Using GPAW at the MS2 level, we calculated the Fermi velocity and density of states near the Fermi level of 7 crystals that contain scandium. The results are tabulated below. Structural relaxation was carried out separately, using PBEsol, before the properties were calculated. Unlike the other columns, the mean atomic mass requires no calculation, as it is fixed by the formula.

| crystal | mean Fermi velocity (×10⁵ m/s) | DOS within 0.2 eV of the Fermi level (states/eV per atom) | mean atomic mass (u) |
|---|---|---|---|
| Sc3Al (Cu3Au type) | 2.50 | 1.3 | 40 |
| ScB2 (P6/mmm) | 6.13 | 0.3 | 22 |
| ScRu (CsCl type) | 6.24 | 0.7 | 73 |
| ScBi (rock salt) | 6.91 | 0.2 | 127 |
| ScAlAu2 (Heusler) | 7.34 | 0.4 | 116 |
| ScInAu2 (Heusler) | 7.57 | 0.4 | 138 |
| MgScAu2 (Heusler) | 7.94 | 0.5 | 116 |

Of the crystals listed, MgScAu2 has the highest Fermi velocity (7.94 ×10⁵ m/s) and Sc3Al the lowest (2.50 ×10⁵ m/s). On the whole, the Fermi velocity tends to rise with the mean atomic mass. ScBi and MgScAu2 go against this tendency. ScBi has the higher mean atomic mass (127 u against 116 u), yet its Fermi velocity is lower (6.91 ×10⁵ m/s against 7.94 ×10⁵ m/s). Averaged over the 3 crystals that contain gold, the Fermi velocity is 7.62 ×10⁵ m/s. The remaining crystals average 5.45 ×10⁵ m/s.